We calculate the shortest interatomic distance and c/a ratio of 12 crystals of two elements with PBE, using the unnamed code, and collect the values in the table below.

```
crystal,shortest distance (Å),c/a
CoPt (P4/mmm),2.66,1.38
Mo2N (I4_1/amd),2.09,1.89
HfB2 (P6/mmm),1.82,1.11
WO3 (P6/mmm),1.91,0.51
TaSi2 (P6_222),2.57,1.38
WC (P-6m2),2.21,0.97
ZnO (wurtzite),2.00,1.61
TiB2 (P6/mmm),1.75,1.06
Si3N4 (P6_3/m),1.74,0.38
MoSi2 (I4/mmm),2.60,2.45
TiAl3 (I4/mmm),2.72,2.24
VSi2 (P6_222),2.48,1.39
```

Where the shortest interatomic distance is larger, the c/a ratio is mostly larger too. Counter to this tendency, the c/a ratio of CoPt (1.38) is smaller than that of Mo2N (1.89), even though the shortest interatomic distance of CoPt is larger (2.66 Å vs 2.09 Å). The comparison of TaSi2 with ZnO gives another counterexample. Although TaSi2 has the larger shortest interatomic distance of the two (2.57 Å against 2.00 Å), its c/a ratio is smaller than that of ZnO, at 1.38 against 1.61. A close match in shortest interatomic distance (2.57 Å for TaSi2, 2.60 Å for MoSi2) comes with a clear difference in c/a ratio (1.38 for TaSi2, 2.45 for MoSi2). The largest c/a ratio belongs to MoSi2 (2.45), the smallest to Si3N4 (0.38).